# Computed elastic constant C11 and volume per atom of crystals that contain lead

We report elastic constant C11 and volume per atom of 9 crystals that contain lead, all computed with PET-OMat-S using UPET 0.3.1.

| crystal | structure | C11 (GPa) | volume per atom (Å³) |
|---|---|---|---|
| Pb3Te2Se | P-6m2 | 50.50 | 33.9 |
| MgPb2Te2Se | I4/mmm | 58.49 | 31.8 |
| CdPbTe2 | R-3m | 58.94 | 32.0 |
| Ge2Pb3C | P3m1 | 63.24 | 28.7 |
| LaGePb | P-6m2 | 67.08 | 29.2 |
| Si3GePb2 | P-6m2 | 84.60 | 27.8 |
| Y2MnIrPb2 | P-4m2 | 103.50 | 23.8 |
| Si9Pb | R3m | 137.37 | 22.1 |
| Ru4SiPb3 | R3 | 174.41 | 18.1 |

A larger volume per atom tends to go with a lower elastic constant C11. An exception is CdPbTe2: its volume per atom is larger than that of MgPb2Te2Se (32.0 Å³ against 31.8 Å³), yet its elastic constant C11 is higher (58.94 GPa against 58.49 GPa).